Computed values of mean nearest-neighbour distance and net spin moment per atom: crystals of space group I-4m2 that contain silicon

The table lists mean nearest-neighbour distance and net spin moment per atom for 15 crystals of space group I-4m2 that contain silicon, calculated with PBEsol in VASP.

| crystal | mean nearest-neighbour distance (Å) | net moment per atom (μB) |
|---|---|---|
| ErMnCoSi2 | 2.43 | 0.870 |
| LaCoPtSi2 | 2.54 | 0.203 |
| LaMnRuSi2 | 2.55 | 0.502 |
| LaCoCuSi2 | 2.51 | 0.124 |
| CoNi2Ir3Si3 | 2.36 | 0.151 |
| LaGdSi4 | 2.59 | 1.136 |
| HfCoWSi2 | 2.45 | 0.192 |
| SrEuSi4 | 2.58 | 1.141 |
| LaCoAgSi2 | 2.59 | 0.204 |
| HfVCoSi2 | 2.42 | 0.350 |
| NbCoNiSi2 | 2.33 | 0.048 |
| PrMnCoSi2 | 2.43 | 0.109 |
| TiNbSiGeO8 | 1.75 | 0.083 |
| GdScSi4 | 2.52 | 1.140 |
| GdYSi4 | 2.56 | 1.131 |

The table shows a tendency for the mean nearest-neighbour distance to be larger in crystals whose net spin moment per atom is larger. Against the trend, GdScSi4, although its net spin moment per atom (1.140 μB) is larger than that of LaCoAgSi2 (0.204 μB), has a mean nearest-neighbour distance of 2.52 Å, which is smaller than the 2.59 Å of LaCoAgSi2.

Mean net spin moment per atom: 1.136 μB for the 3 crystals that contain gadolinium, 0.331 μB for the rest. NbCoNiSi2 has the smallest net spin moment per atom in the table, at 0.048 μB. The largest net spin moment per atom, 1.141 μB, is found for SrEuSi4.